**The maximum atomic spin moment, gap between filled and empty levels, distance to the site's neighbours and change in volume per atom of phosphorus-doped crystals that contain oxygen**

This table collects the calculated maximum atomic spin moment, gap between filled and empty levels, distance to the site's neighbours and change in volume per atom of 13 phosphorus-doped crystals that contain oxygen. All values come from r2SCAN calculations carried out in the unnamed code.

```
crystal     crystal structure                     defect  max. spin moment of an atom (μB)  gap between filled and empty levels (eV)  mean distance to neighbours (Å)  change in volume (%)
Li2O                     Pnma  P-doped, cell of 48 atoms                               0.4                                     0.903                            2.337                  7.87
CaMoO4                 I4_1/a  P-doped, cell of 24 atoms                               0.4                                     0.871                            2.228                  7.33
BiVO4                I4_1/amd  P-doped, cell of 36 atoms                               0.4                                     1.067                            2.221                  6.21
TaGaO4                   P2/c  P-doped, cell of 24 atoms                               0.1                                     0.486                            2.142                  5.95
BaWO4                  I4_1/a  P-doped, cell of 24 atoms                               0.4                                     0.783                            2.269                  5.02
MgMoO4                   C2/m  P-doped, cell of 48 atoms                               0.4                                     0.823                            2.230                  4.73
LiNbO3                    R3c  P-doped, cell of 40 atoms                               0.4                                     1.084                            2.435                  4.47
BaCu2O2              I4_1/amd  P-doped, cell of 30 atoms                               0.2                                     0.211                            2.103                  4.15
Mg2GeO4                spinel  P-doped, cell of 56 atoms                               0.4                                     0.000                            2.116                  3.31
SrZrO3                   Pnma  P-doped, cell of 40 atoms                               0.5                                     0.926                            2.469                  3.29
Bi2S3O12                 C2/c  P-doped, cell of 34 atoms                               0.4                                     1.979                            2.106                  2.92
YCuO2                    R-3m  P-doped, cell of 52 atoms                               0.2                                     0.000                            2.000                  1.69
BaNi2As2O8                R-3  P-doped, cell of 52 atoms                               1.7                                     2.725                            1.551                 -0.91
```

The maximum atomic spin moments and gaps between filled and empty levels broadly rise together: crystals with a larger maximum atomic spin moment mostly show a larger gap between filled and empty levels. The tendency does not hold for P-doped SrZrO3 and P-doped Bi2S3O12. Here the crystal with the larger maximum atomic spin moment, P-doped SrZrO3 (0.5 μB against 0.4 μB), has the smaller gap between filled and empty levels (0.926 eV against 1.979 eV). The comparison of P-doped Mg2GeO4 with P-doped TaGaO4 gives a further exception. The maximum atomic spin moment is 0.4 μB for P-doped Mg2GeO4 and 0.1 μB for P-doped TaGaO4, so P-doped Mg2GeO4 has the larger maximum atomic spin moment, yet its gap between filled and empty levels of 0.000 eV is smaller than the value of 0.486 eV for P-doped TaGaO4.